**Results for crystals of space group Pmn2_1: minimum direct gap and volume per atom**

Using the unnamed code at the PBE+D3(BJ) level, I obtained the minimum direct gap and volume per atom of 9 crystals of space group Pmn2_1, as listed below.

| crystal | minimum direct gap (eV) | volume per atom (Å³) |
|---|---|---|
| CdSe5 | 0.508 | 31.9 |
| CdS5 | 0.953 | 27.8 |
| AgBiPCl | 0.702 | 23.2 |
| MgAu2SiS4 | 1.798 | 20.8 |
| WMoSe3S | 1.108 | 19.2 |
| W2TeS3 | 1.165 | 19.2 |
| Mo2TeS3 | 1.109 | 19.0 |
| SnO | 1.901 | 18.7 |
| HgSO4 | 1.790 | 13.2 |

The volume per atom is largest for CdSe5, with 31.9 Å³, and smallest for HgSO4, with 13.2 Å³. In most cases, the crystal with the larger volume per atom has the smaller minimum direct gap. Not every pair follows this. For MgAu2SiS4 the volume per atom is 20.8 Å³ and for Mo2TeS3 it is 19.0 Å³, so MgAu2SiS4 has the larger volume per atom, yet the minimum direct gap of MgAu2SiS4, 1.798 eV, is larger than that of Mo2TeS3, 1.109 eV. Averaged over the 6 crystals that contain sulfur, the volume per atom is 19.9 Å³. The remaining crystals average 24.6 Å³.